### Sheets that contain tungsten: band gap and electron affinity

I calculated the band gap and electron affinity of 6 sheets that contain tungsten with r2SCAN+rVV10, using VASP 6.6.1, and the table lists the results. The structures used here had been relaxed beforehand with PBE+D3(BJ), not with the method of the calculations themselves.

| crystal | form | band gap (eV) | electron affinity (eV) |
|---|---|---|---|
| WMoO4 | 2 layers | 1.05 | 5.65 |
| WSe2 | turned 180°, Se over a hollow | 1.49 | 3.71 |
| WS2 | turned 180°, S over S | 1.77 | 3.91 |
| W2TeSe3 | 2 layers | 1.13 | 3.50 |
| WMoSe4 | 3 layers | 1.09 | 4.04 |
| WMoS4 | single layer | 1.92 | 4.10 |

I find no clear connection between band gap and electron affinity among these crystals. Among the crystals that contain selenium, 3 in all, the band gap averages 1.24 eV. The remaining crystals average 1.58 eV. I find the largest band gap for WMoS4 and the smallest for WMoO4, at 1.92 eV and 1.05 eV respectively.